**Films that contain nitrogen, electron affinity, ionisation energy and band gap**

I ran HSE06@PBE calculations in GPAW for 13 films that contain nitrogen, and the table collects their electron affinity, ionisation energy and band gap. Before these calculations, the structures had been relaxed with PBEsol.

```
crystal,crystal structure,film,electron affinity (eV),ionisation energy (eV),band gap (eV)
GaAl3N4(11-20),P3m1,6.3 Å,2.95,6.7,3.784
KCSN(010),–,"13 Å, S at the surface",1.35,6.6,5.292
AlN(10-10),wurtzite,16.2 Å,2.58,6.6,4.001
NaGeNO(100),Pca2_1,14.0 Å,2.84,6.5,3.701
GaN(110),zinc blende,4.9 Å,4.04,6.5,2.422
Al3InN4(010),Cm,6.4 Å,3.49,6.4,2.950
GaInN2(010),Cm,5.0 Å,4.50,6.2,1.661
AlIn2N3(100),Cmc2_1,15.3 Å,4.15,6.0,1.885
InAlN2(110),I-42d,5.0 Å,4.14,5.9,1.762
SrSiN2(010),P2_1/c,7.3 Å,1.40,4.4,2.969
NbNO(010),P2_1/c,10.0 Å,1.91,3.8,1.931
Li4NCl(11-20),R-3m,3.6 Å,1.75,3.6,1.899
Ca2HN(11-20),P-3m1,10.4 Å,1.50,3.2,1.732
```

Of all entries, KCSN(010) has the largest band gap, at 5.292 eV, and GaInN2(010) has the smallest, at 1.661 eV. Crystals with a larger band gap mostly have a higher ionisation energy as well, though not in every case.

NbNO(010) does not fit the trend. Compared with GaInN2(010), its band gap is larger (1.931 eV against 1.661 eV), while its ionisation energy is lower (3.8 eV against 6.2 eV). Mean band gap: 2.065 eV for the 4 crystals that contain indium, 3.081 eV for all others. Al3InN4(010) and SrSiN2(010) are close in band gap, at 2.950 eV and 2.969 eV, yet their ionisation energies are 6.4 eV and 4.4 eV.